# Maximum shift of a host atom and maximum gap near the Fermi level of lithium interstitials

For 8 lithium interstitials, maximum shift of a host atom and maximum gap near the Fermi level were calculated with PBEsol, using VASP.

| crystal | crystal structure | defect | max. shift of a host atom (Å) | max. gap near the Fermi level (eV) |
|---|---|---|---|---|
| SrMgSe2 | R-3m | Li interstitial, −1.5% biaxial strain in the (0001) plane, cell of 29 atoms | 0.25 | 2.25 |
| InAlN2 | P3m1 | Li interstitial, cell of 37 atoms | 0.10 | 0.93 |
| ZnSnO3 | R32 | Li interstitial, cell of 41 atoms | 0.48 | 1.07 |
| GeO2 | P3_221 | Li interstitial, cell of 28 atoms | 0.18 | 3.10 |
| SiGeS2O2 | C2 | Li interstitial, cell of 25 atoms | 0.29 | 1.28 |
| SiC | P6_3mc | Li interstitial, cell of 49 atoms | 0.09 | 1.73 |
| NaH | rock salt | Li interstitial, cell of 33 atoms | 0.40 | 3.51 |
| Ba2ZnN2 | I4/mmm | Li interstitial, cell of 26 atoms | 0.27 | 0.44 |

Maximum shift of a host atom ranges from 0.09 Å for the Li interstitial in SiC to 0.48 Å for the Li interstitial in ZnSnO3. The maximum shift of a host atom does not follow the maximum gap near the Fermi level in any clear way here.